Computed work function, layer spacing and mean nearest-neighbour distance of sheets that contain zirconium

Calculations with PBE+D3(BJ) in VASP give the work function, layer spacing and mean nearest-neighbour distance of 9 sheets that contain zirconium. The table collects the results.

| crystal | form | work function (eV) | layer spacing (Å) | mean nearest-neighbour distance (Å) |
|---|---|---|---|---|
| ZrHf2Te2Se4 | 2 layers | 5.0 | 6.333 | 2.7102 |
| ZrTaS4 | 4 layers | 5.2 | 5.740 | 2.4843 |
| Zr2TiSe5S | 2 layers | 5.4 | 5.968 | 2.5742 |
| ZrCl | 3 layers | 3.8 | 8.862 | 2.6266 |
| ZrSnSe2S2 | 3 layers | 6.1 | 5.947 | 2.5836 |
| ZrSnTe4 | 2 layers | 5.2 | 6.618 | 2.9008 |
| ZrHfTe2Se2 | 2 layers | 4.9 | 6.463 | 2.7383 |
| ZrHfTi2Se8 | 2 layers | 5.3 | 5.997 | 2.5853 |
| ZrTe2 | 5 layers | 4.9 | 6.557 | 2.8893 |

On the whole, the mean nearest-neighbour distance is larger where the layer spacing is larger. This is a tendency, not a law. ZrCl is an exception. Its layer spacing is larger than that of ZrHfTe2Se2 (8.862 Å against 6.463 Å). Yet its mean nearest-neighbour distance, 2.6266 Å, is smaller than that of ZrHfTe2Se2, 2.7383 Å. Of all entries, ZrSnTe4 has the largest mean nearest-neighbour distance (2.9008 Å). At the other end stands ZrTaS4, with 2.4843 Å.